The values of densities of states near the Fermi level shown here for 11 crystals of space group Pmm2 come from LDA (VWN) calculations carried out in FLEUR. For the structures, we used geometries relaxed with r2SCAN. The column for mean atomic mass is derived from the formula alone and is not a calculated result.

\begin{tabular}{lrr}
\hline
crystal & mean atomic mass (u) & DOS within 0.2 eV of the Fermi level (states/eV per atom) \\
\hline
WMoSiC & 79.97 & 0.48 \\
TaNbN2 & 75.47 & 0.09 \\
Co6NiPt & 75.92 & 0.98 \\
ZrTiMo2Si4 & 55.42 & 0.62 \\
NbVN2 & 42.97 & 0.14 \\
ZrHfTi2N4 & 52.68 & 0.29 \\
Si3Ge3SnC & 54.11 & 0.13 \\
Zr2TaNbN4 & 64.04 & 0.33 \\
Zr2HfTiN4 & 58.10 & 0.29 \\
TaVN2 & 64.98 & 0.11 \\
Co6NiRu & 64.17 & 1.19 \\
\hline
\end{tabular}

The table shows no clear relationship between the mean atomic mass and the density of states near the Fermi level. Zr2TaNbN4 and Co6NiRu have almost the same mean atomic mass (64.04 u and 64.17 u), but their density of states near the Fermi level differs clearly: 0.33 states/eV per atom against 1.19 states/eV per atom. Whether all of these crystals can be made is not something these calculations show. Some of them have only ever been modelled.